## Density and mean nearest-neighbour distance for a set of crystals of space group I4/mcm

Calculations with r2SCAN, carried out in the unnamed code, give the density and mean nearest-neighbour distance of the 11 crystals of space group I4/mcm listed below. The mean atomic mass follows from the chemical formula alone and is not a result of the calculations.

```
crystal  density (g/cm³)  mean atomic mass (u)  mean nearest-neighbour distance (Å)
LaTiO3               6.4                  47.0                                 2.10
HfPbO3              10.4                  86.7                                 2.20
TiV4Si3              5.3                  42.0                                 2.45
Al5Rh                4.0                  39.6                                 2.56
Al3Mo5               7.6                  70.1                                 2.56
GaInSe2              5.4                  85.6                                 2.62
Ta2Pt               17.6                 185.7                                 2.69
InS                  4.8                  73.4                                 2.70
VSb2                 8.1                  98.2                                 2.83
MgRuSn4              7.7                 100.0                                 2.84
InTlTe2              7.0                 143.6                                 3.03
```

- Among these crystals, the largest mean nearest-neighbour distance belongs to InTlTe2 (3.03 Å) and the smallest mean nearest-neighbour distance to LaTiO3 (2.10 Å).
- Where the mean nearest-neighbour distance is larger, the mean atomic mass is mostly higher too.
- For Al5Rh and HfPbO3 the tendency does not hold. With 2.56 Å, the mean nearest-neighbour distance of Al5Rh is larger than the 2.20 Å of HfPbO3, yet its mean atomic mass, 39.6 u, is lower than 86.7 u.
- Close in mean nearest-neighbour distance (2.69 Å and 2.70 Å), the crystals Ta2Pt and InS are far apart in mean atomic mass, at 185.7 u and 73.4 u.